**Minimum direct gaps calculated for crystals of two elements**

We calculated the minimum direct gaps of 11 crystals of two elements with G0W0@PBE in VASP. The results are collected in the table. The geometries were taken from an earlier relaxation with PBE. Mean atomic masses are obtained from the chemical formula, not from the calculations.

```
crystal    structure  minimum direct gap (eV)  mean atomic mass (u)
OsP2            Pnnm                    1.027                  84.1
ZrSe2       P4_2/nmc                    1.081                  83.1
HgTe          P3_221                    1.119                 164.1
ZrS2        P4_2/nmc                    1.617                  51.8
InS             Pnnm                    2.491                  73.4
NaS         P6_3/mmc                    2.872                  27.5
GeC      zinc blende                    4.111                  42.3
GeO2        I4_1/amd                    4.571                  34.9
MgS      zinc blende                    5.006                  28.2
ZrO2          P2_1/c                    5.124                  41.1
KCl        rock salt                    7.899                  37.3
```

Crystals with a larger minimum direct gap mostly have a lower mean atomic mass. The tendency fails for ZrO2 and NaS. Although ZrO2 has the larger minimum direct gap, 5.124 eV against 2.872 eV, its mean atomic mass of 41.1 u is higher than the 27.5 u of NaS. The largest minimum direct gap belongs to KCl (7.899 eV). The smallest belongs to OsP2 (1.027 eV).